The table below lists the maximum atomic spin moment and gap between filled and empty levels of 12 hydrogen interstitials in crystals that contain oxygen, all calculated with HSE06@PBE in GPAW 26.7.0. The crystal structures themselves had been relaxed beforehand with a different method, PBEsol.

```
crystal	crystal structure	defect	max. spin moment of an atom (μB)	gap between filled and empty levels (eV)
Y2TaNbO8	C2	H interstitial, cell of 25 atoms	0.6	1.5
ZrHfGeSnO8	I-4	H interstitial, cell of 25 atoms	0.2	2.5
ZnCdW2O8	P2	H interstitial, cell of 25 atoms	0.6	1.3
YAlO3	R32	H interstitial, cell of 41 atoms	0.2	1.1
Sr2Zr7O16	R-3	H interstitial, cell of 26 atoms	0.1	1.0
MgZnAl4O8	F-43m	H interstitial, cell of 29 atoms	0.2	2.5
Mg3B2O6	Pnnm	H interstitial, cell of 45 atoms	0.1	2.4
Si2CO6	C2	H interstitial, cell of 37 atoms	0.3	3.6
WMoPb2O8	I-4	H interstitial, cell of 25 atoms	0.7	1.9
SiGeO4	Pc	H interstitial, cell of 25 atoms	0.2	1.7
SiO2	Pna2_1	H interstitial, cell of 25 atoms	0.3	5.4
AlHO2	Pmn2_1	H interstitial, cell of 33 atoms	0.3	3.3
```

The maximum atomic spin moment does not follow the gap between filled and empty levels in any obvious way in this set. The gap between filled and empty levels is largest for the H interstitial in SiO2 (5.4 eV) and smallest for the H interstitial in Sr2Zr7O16 (1.0 eV). Among the 3 crystals that contain silicon, the gap between filled and empty levels averages 3.6 eV, while the other crystals average 1.9 eV.